Distance to the site's neighbours and change in volume per atom of point defects in crystals that contain silicon

The table below lists the distance to the site's neighbours and change in volume per atom of 7 point defects in crystals that contain silicon, all calculated with MACE-MPA-0 in MACE 0.3.16.

\begin{tabular}{lrrrr}
\hline
crystal & crystal structure & defect & mean distance to neighbours (Å) & change in volume (\%) \\
\hline
Co3PtSi3Ge & R3 & 16.7\% Ga & 2.708 & 5.36 \\
NiPtIr2Si4 & Pm & 25\% Ga & 2.602 & 2.40 \\
Si3Ge4 & Imm2 & 16.7\% As & 2.499 & 1.36 \\
Si4Sn3 & R3m & 5.56\% Al & 2.482 & -0.79 \\
SiGe3O8 & Cmmm & Sb-doped, cell of 24 atoms & 2.002 & 5.20 \\
SiO2 & Pna2\_1 & 25\% Sb & 1.991 & 6.77 \\
Si5GeN8 & Cc & C-doped, cell of 28 atoms & 1.780 & 1.25 \\
\hline
\end{tabular}

We see no systematic link between the change in volume per atom and the distance to the site's neighbours among these crystals.